**Computed band gap, volume per atom and density for crystals that contain oxygen**

Listed here are band gap, volume per atom and density for 13 crystals that contain oxygen. The values were obtained from calculations with LAK in VASP 6.6.1. Values of mean atomic mass are taken from the formula and were not calculated.

```
crystal	mean atomic mass (u)	band gap (eV)	volume per atom (Å³)	density (g/cm³)
LuNbO4 (P-4m2)	55.3	1.82	11.7	7.9
ZrTiSi2O8 (P3)	26.9	4.72	19.4	2.3
GeO2 (Pbcn)	34.9	2.96	9.3	6.2
TiO2 (rutile)	26.6	2.26	10.7	4.1
CoPtO2 (R-3m)	71.5	0.00	10.8	11.0
BaAl2SnO6 (P4/mmm)	40.6	0.00	10.9	6.2
GeO2 (P6_422)	34.9	3.94	16.6	3.5
ZrTiPb2O6 (I4mm)	64.9	2.88	14.1	7.7
ZrO2 (Pca2_1)	41.1	4.46	11.7	5.8
W3MoO12 (I4mm)	52.5	0.75	14.3	6.1
SnPbBi2Cl2O4 (Amm2)	87.9	2.06	20.2	7.2
EuO (rock salt)	84.0	0.00	16.8	8.3
MgCd2TeO6 (Fm-3m)	47.3	0.72	11.9	6.6
```

Where the band gap is larger, the density is usually lower. Not all crystals follow this pattern. For LuNbO4, the band gap is 1.82 eV and thus larger than the 0.00 eV of BaAl2SnO6, while the density of LuNbO4 (7.9 g/cm³) is higher than that of BaAl2SnO6 (6.2 g/cm³). A mean band gap of 4.02 eV is found for the 3 crystals that contain zirconium. For the others, the mean is 1.45 eV.